The band gaps shown here for 9 crystals of space group Pmm2 that contain phosphorus come from WC calculations run in FLEUR MaX-R8.1. Structures used here come from an earlier relaxation with PBEsol. No calculation is involved in the mean atomic mass, which is taken from the formula.

```
crystal	mean atomic mass (u)	band gap (eV)
In4SbAsP2	90	0.00
GaBSbP	58	0.00
GaIn3SbP3	79	0.00
AlGaSbP	62	0.21
GaInAsP	73	0.22
Al4Sb3P	63	0.53
Al2In2SbAsP2	68	0.64
CdHgPBr	106	0.89
Al3InAs2P2	51	1.04
```

Across the table, knowing the mean atomic mass of a crystal says little about its band gap. Of the crystals in the table, 4 contain gallium. Their mean band gap is 0.11 eV, while the remaining ones average 0.62 eV.

Some of these crystals exist only on paper, and calculations like these cannot show whether all of them can be made.